# Volume per atom, formation energy and density in crystals of space group C2/m

The volume per atom, formation energy and density shown here were calculated for 17 crystals of space group C2/m with MACE at the MACE-MPA-0 level. Mean atomic masses are taken from the formulas, not from the calculations.

| crystal | volume per atom (Å³) | mean atomic mass (u) | formation energy (eV/atom) | density (g/cm³) |
|---|---|---|---|---|
| YAl4N5 | 10.27 | 26.7 | -1.19 | 4.315 |
| Sc3Al2GaN6 | 10.43 | 28.5 | -1.26 | 4.543 |
| Sc2Ga2SiO8 | 11.88 | 29.6 | -2.80 | 4.145 |
| KLaC2O6 | 14.81 | 29.8 | -2.33 | 3.341 |
| Li12I2BrCl9 | 19.26 | 30.7 | -1.76 | 2.643 |
| MgZn2CdSi2O8 | 10.58 | 32.3 | -2.19 | 5.064 |
| LaNbO4 | 17.20 | 49.3 | -3.16 | 4.758 |
| LaCN | 16.77 | 55.0 | -0.58 | 5.444 |
| MgCd6O7 | 13.06 | 57.9 | -1.37 | 7.365 |
| LuAlS3 | 21.00 | 59.6 | -1.49 | 4.714 |
| Sn6C5 | 15.23 | 70.2 | 1.13 | 7.653 |
| Bi4PClO4 | 20.24 | 96.6 | -1.02 | 7.929 |
| Ni3Te4 | 20.82 | 98.1 | -0.24 | 7.822 |
| Ta2Co3RhRu2 | 13.63 | 105.5 | -0.23 | 12.850 |
| CoIr2Ru | 13.61 | 136.1 | 0.04 | 16.611 |
| NbW6 | 16.31 | 170.8 | -0.04 | 17.396 |
| Ir6Ru | 14.31 | 179.2 | -0.02 | 20.791 |

No crystal in the table exceeds the formation energy of Sn6C5, 1.13 eV/atom, and none falls below that of LaNbO4, -3.16 eV/atom. For most crystals, the higher the formation energy, the higher the density. YAl4N5 and MgZn2CdSi2O8 go against this. YAl4N5 has the higher formation energy (-1.19 eV/atom against -2.19 eV/atom), yet its density, 4.315 g/cm³, is lower than that of MgZn2CdSi2O8, 5.064 g/cm³. The mean formation energy is -2.15 eV/atom among the 6 crystals that contain oxygen and -0.51 eV/atom among the others.